Table of shear modulus, density and elastic constant C33 for crystals of three elements

For each of 12 crystals of three elements, the file records the shear modulus, density and elastic constant C33 as calculated with SevenNet-l3i5 using SevenNet.

<table>
<tr><th>crystal</th><th>shear modulus (GPa)</th><th>density (g/cm³)</th><th>C33 (GPa)</th></tr>
<tr><td>NbMoN2 (P3m1)</td><td>116.7</td><td>8.42</td><td>680</td></tr>
<tr><td>NbMoN2 (P-6m2)</td><td>84.1</td><td>8.52</td><td>605</td></tr>
<tr><td>TiNbN2 (P-6m2)</td><td>121.3</td><td>6.73</td><td>412</td></tr>
<tr><td>TiNb2N3 (P-3m1)</td><td>87.3</td><td>7.21</td><td>406</td></tr>
<tr><td>TaNbN (P3m1)</td><td>87.2</td><td>11.59</td><td>390</td></tr>
<tr><td>NbSiC2 (R3m)</td><td>66.9</td><td>4.86</td><td>337</td></tr>
<tr><td>NbGaC2 (P6_3mc)</td><td>56.1</td><td>5.89</td><td>215</td></tr>
<tr><td>In2Cu9Au (P3m1)</td><td>23.7</td><td>9.58</td><td>171</td></tr>
<tr><td>Dy2CF2 (P-3m1)</td><td>49.6</td><td>8.33</td><td>133</td></tr>
<tr><td>ZrGe3Sn4 (P3m1)</td><td>9.4</td><td>5.42</td><td>105</td></tr>
<tr><td>Si2Ge3Pb (I-4m2)</td><td>24.1</td><td>5.26</td><td>90</td></tr>
<tr><td>CaZrO3 (P4mm)</td><td>17.6</td><td>4.01</td><td>78</td></tr>
</table>

Across the set, shear modulus ranges from 9.4 GPa for ZrGe3Sn4 to 121.3 GPa for TiNbN2. On the whole, elastic constant C33 and shear modulus rise together: where the elastic constant C33 is higher, the shear modulus tends to be higher as well. One counter-example is NbMoN2 (P-6m2), whose elastic constant C33 of 605 GPa is higher than the 406 GPa of TiNb2N3. Even so, its shear modulus is lower, at 84.1 GPa compared with 87.3 GPa. Averaged over the 5 entries that contain nitrogen, the shear modulus is 99.3 GPa, compared with 35.3 GPa for the rest.